Indium-doped crystals: distance to the site's neighbours, change in volume per atom and maximum gap near the Fermi level

Using VASP with PBEsol, we calculated the distance to the site's neighbours, change in volume per atom and maximum gap near the Fermi level for 17 indium-doped crystals. The table shows what came out.

| crystal | crystal structure | defect | mean distance to neighbours (Å) | change in volume (%) | max. gap near the Fermi level (eV) |
|---|---|---|---|---|---|
| AlN | rock salt | In-doped, cell of 32 atoms | 2.1590 | 3.69 | 4.10 |
| MgGa2O4 | Imma | In-doped, cell of 28 atoms | 2.1409 | 2.78 | 2.46 |
| ZnSiN2 | R3m | In-doped, cell of 28 atoms | 2.0455 | 3.01 | 0.72 |
| MgZnO2 | C2 | In-doped, cell of 36 atoms | 2.0997 | 2.47 | 1.47 |
| GeSnO4 | Cmmm | In-doped, cell of 24 atoms | 2.1143 | 1.49 | 1.08 |
| CdSi2SnO7 | C2 | In-doped, cell of 33 atoms | 2.0303 | 3.77 | 2.37 |
| Mg3CdF8 | Cmcm | In-doped, cell of 24 atoms | 2.1917 | 6.29 | 3.83 |
| BAs | zinc blende | In-doped, cell of 54 atoms | 2.4021 | 3.35 | 0.88 |
| Si4GeC5 | I-4 | In-doped, cell of 40 atoms | 2.1489 | 1.62 | 1.42 |
| Mg2ZnO3 | P-6m2 | In-doped, cell of 48 atoms | 2.1462 | 2.19 | 1.59 |
| ZnAg2SnTe4 | I-4 | In-doped, cell of 32 atoms | 2.7957 | -0.43 | 0.20 |
| Na2CdSiO4 | C222_1 | In-doped, cell of 32 atoms | 2.0417 | 3.25 | 2.15 |
| AlAgO2 | P6_3/mmc | In-doped, cell of 32 atoms | 2.1029 | 4.10 | 1.36 |
| ZnCd5Se6 | R3 | In-doped, cell of 24 atoms | 2.7221 | 1.28 | 0.38 |
| Mg5ZnO6 | C2/m | In-doped, cell of 24 atoms | 2.2409 | 5.61 | 2.61 |
| HfSiC2 | R3m | In-doped, cell of 28 atoms | 2.2872 | 2.76 | 1.29 |
| MgZn7O8 | P3m1 | In-doped, cell of 48 atoms | 2.1007 | 1.69 | 0.40 |

On the whole, the maximum gap near the Fermi level goes up with the change in volume per atom: where the change in volume per atom is larger, the maximum gap near the Fermi level tends to be larger too. The tendency does not hold everywhere. Compare In-doped BAs and In-doped Mg2ZnO3: the change in volume per atom is 3.35 % for In-doped BAs and 2.19 % for In-doped Mg2ZnO3, while the maximum gap near the Fermi level is 0.88 eV for In-doped BAs and 1.59 eV for In-doped Mg2ZnO3, so the maximum gap near the Fermi level of In-doped BAs is smaller. Taking only the 3 crystals that contain tin, we get a mean change in volume per atom of 1.61 %. The other crystals give 3.15 %.